For 10 crystals of space group R3m, the table gives the elastic constant C12, minimum optical phonon frequency and formation energy calculated with PET-MAD-S 1.6 in UPET.

```
crystal,C12 (GPa),min. optical phonon at Γ (cm⁻¹),formation energy (eV/atom)
TiVC,86.41,257.43,-0.662
TiNbC,93.94,217.66,-0.701
Al4SiC2,58.04,105.86,0.126
Hf4TiC2N3,118.84,78.12,-1.631
Y2Sc4InN7,88.67,76.60,-1.796
Sr2AgPt,53.26,66.49,-0.498
MgZnSe2,36.82,56.17,-1.153
CdZnS2,46.49,52.95,-0.894
InAuSb2,44.26,32.21,0.025
GaIn4Bi5,23.67,20.74,-0.072
```

Crystals with a higher minimum optical phonon frequency mostly have a higher elastic constant C12 as well. One exception is TiVC: its minimum optical phonon frequency is higher than that of Hf4TiC2N3 (257.43 cm⁻¹ against 78.12 cm⁻¹), yet its elastic constant C12 is lower (86.41 GPa against 118.84 GPa). The 3 crystals that contain titanium have a mean elastic constant C12 of 99.73 GPa, the others one of 50.17 GPa. With 118.84 GPa, Hf4TiC2N3 has the highest elastic constant C12 listed, while GaIn4Bi5 has the lowest at 23.67 GPa.